### Crystals that contain zirconium, calculated refractive index and volume per atom

Listed below are 10 crystals that contain zirconium together with their refractive index and volume per atom. All values were calculated with PBE using Quantum ESPRESSO 7.5.

| crystal | long-wavelength refractive index | volume per atom (Å³) |
|---|---|---|
| PbZrO3 (cubic perovskite) | 2.61 | 14.663 |
| ZrTiO4 (P2_12_12) | 2.49 | 11.611 |
| ZrTiPb2O6 (P4mm) | 2.47 | 14.306 |
| Zr2HfTiO8 (Cmmm) | 2.35 | 12.399 |
| ZrHfTi2O8 (C222) | 2.33 | 13.059 |
| ZrSnO4 (Cmmm) | 2.18 | 12.873 |
| Ba2ZrHfO6 (Fm-3m) | 2.17 | 15.032 |
| Rb2ZrCl6 (Fm-3m) | 1.67 | 31.756 |
| ZrTiSi2O8 (P3) | 1.61 | 19.852 |
| ZrSiO4 (P321) | 1.58 | 20.735 |

For PbZrO3, a refractive index of 2.61 is calculated, which is the highest in the table. The lowest refractive index is that of ZrSiO4, 1.58. Crystals with a higher refractive index tend to have a smaller volume per atom. An exception is found for PbZrO3 and Zr2HfTiO8: the refractive index of PbZrO3 is higher (2.61 against 2.35), yet its volume per atom is larger (14.663 Å³ against 12.399 Å³).

Whether every one of these crystals can actually be made is not shown by such calculations, and some are known only on paper.